**Crystals of two elements: density and mean nearest-neighbour distance**

For 14 crystals of two elements, the density and mean nearest-neighbour distance were calculated with r2SCAN+rVV10 in VASP. The values are given below. The mean atomic mass is not a calculated result. It follows from the formula.

| crystal | density (g/cm³) | mean atomic mass (u) | mean nearest-neighbour distance (Å) |
|---|---|---|---|
| Sn2C3 (R3m) | 6.42 | 54.7 | 1.89 |
| TeO2 (Aea2) | 6.30 | 53.2 | 1.91 |
| TiO2 (rutile) | 4.26 | 26.6 | 1.95 |
| Ag2O (Pn-3m) | 7.28 | 77.2 | 2.05 |
| BSb (P6_3/mmc) | 4.70 | 66.3 | 2.15 |
| CoGe2 (fluorite) | 7.81 | 68.1 | 2.42 |
| TlF (Pbcm) | 9.10 | 111.7 | 2.43 |
| PtSe (P4_2/mmc) | 10.61 | 137.0 | 2.43 |
| VCr3 (Fm-3m) | 7.42 | 51.7 | 2.47 |
| HfS2 (P6_3mc) | 5.96 | 80.9 | 2.54 |
| V3Ru (Cmcm) | 8.04 | 63.5 | 2.54 |
| Li7Sn2 (Cmmm) | 2.98 | 31.8 | 2.73 |
| GeTe (Ibam) | 4.63 | 100.1 | 2.77 |
| YCl (CsCl type) | 5.08 | 62.2 | 2.98 |

YCl has the largest mean nearest-neighbour distance (2.98 Å) and Sn2C3 the smallest mean nearest-neighbour distance (1.89 Å). No clear relation between the mean atomic mass and the mean nearest-neighbour distance is seen in this table.